### Computed minimum direct gap, volume per atom and minimum optical phonon frequency: crystals that contain lithium

The table lists minimum direct gap, volume per atom and minimum optical phonon frequency for 15 crystals that contain lithium, calculated with r2SCAN in GPAW 26.7.0.

| crystal | minimum direct gap (eV) | volume per atom (Å³) | min. optical phonon at Γ (cm⁻¹) |
|---|---|---|---|
| Cs2LiLaCl6 (Fm-3m) | 5.275 | 30.7 | 25.3 |
| Li3NbS4 (P-43m) | 3.397 | 28.0 | 93.5 |
| NaLi2Sb (Heusler) | 2.382 | 19.8 | 138.5 |
| KLiTe2 (P6_3/mmc) | 0.331 | 35.2 | -40.6 |
| LiSbSe2 (Cm) | 0.352 | 24.3 | 25.3 |
| LiGaHg2Te4 (I-4) | 0.888 | 32.5 | 26.0 |
| LiAlGe (half-Heusler) | 1.868 | 17.9 | 297.8 |
| Li3P (P6_3/mmc) | 2.563 | 14.8 | 132.1 |
| LiInTe2 (I4/mcm) | 1.025 | 29.9 | -129.0 |
| Cs2LiYCl6 (Fm-3m) | 5.473 | 28.8 | 49.3 |
| LiAgS (half-Heusler) | 0.678 | 17.9 | 138.4 |
| Cs2LiLuCl6 (Fm-3m) | 5.859 | 28.2 | 53.9 |
| LiPSe2 (Cm) | 0.373 | 20.7 | 70.7 |
| Cs2LiInCl6 (Fm-3m) | 3.530 | 27.6 | 55.1 |
| LiCl (wurtzite) | 6.641 | 20.6 | 74.2 |

Of all entries, LiAlGe has the highest minimum optical phonon frequency, at 297.8 cm⁻¹, and LiInTe2 the lowest, at -129.0 cm⁻¹. Crystals whose volume per atom is larger tend to have a lower minimum optical phonon frequency. An exception: Cs2LiLuCl6 has the larger volume per atom (28.2 Å³ against 24.3 Å³ for LiSbSe2) but a higher minimum optical phonon frequency (53.9 cm⁻¹ against 25.3 cm⁻¹). The 3 crystals that contain tellurium have a mean minimum optical phonon frequency of -47.9 cm⁻¹, the others one of 96.2 cm⁻¹. A negative entry in this table stands for an imaginary phonon frequency and shows that the structure is unstable as given.